For 18 point defects in crystals that contain gallium, the table gives the distance to the site's neighbours and change in volume per atom as calculated with PET-MAD-S 1.6 in UPET.

| crystal | crystal structure | defect | mean distance to neighbours (Å) | change in volume (%) |
|---|---|---|---|---|
| GaInSbAs | R3m | Sn-doped, cell of 28 atoms | 2.73 | 0.656 |
| YGa3Pt | I-4m2 | Al-doped, cell of 25 atoms | 2.49 | 0.204 |
| GaSb | Cmc2_1 | 6.25% Sn, −1% biaxial strain in the (10-10) plane | 2.59 | -0.018 |
| AlGaIn2Sb4 | P3m1 | Zn-doped, cell of 32 atoms | 2.62 | -1.580 |
| ZrGa3 | I4/mmm | 16.7% Al | 2.90 | -0.277 |
| GaInP2 | R3m | Cd-doped, cell of 28 atoms | 2.50 | -0.154 |
| GaIn3Sb4 | Cm | 25% S | 2.63 | -4.705 |
| Ga2Pt | I4/mmm | 25% Zn, −0.8% biaxial strain in the (001) plane | 2.58 | -0.389 |
| GaIn3Te4 | P-1 | Zn-doped, cell of 32 atoms | 2.95 | -1.609 |
| AlGa7P8 | P-4m2 | 12.5% C | 2.09 | -6.013 |
| AlGa3P4 | P-4m2 | 16.7% Zn | 2.34 | -0.097 |
| GaInAs2 | Cm | 12.5% Ge | 2.48 | 0.443 |
| GaP | wurtzite | 5.56% Cd | 2.49 | 1.364 |
| Ga2AsP | Cm | Al-doped, +2% biaxial strain in the (010) plane, cell of 32 atoms | 2.43 | 0.021 |
| GaIn2Sb2As | P3m1 | Se-doped, cell of 36 atoms | 2.70 | -0.644 |
| Al2Ga3As2P3 | Cm | 16.7% Mg | 2.51 | 1.129 |
| GaInN2 | R3m | 6.25% O | 2.10 | 0.157 |
| GaCuS2 | R-3m | Ge-doped, cell of 28 atoms | 2.56 | 0.632 |

No consistent trend links the distance to the site's neighbours to the change in volume per atom among the crystals listed.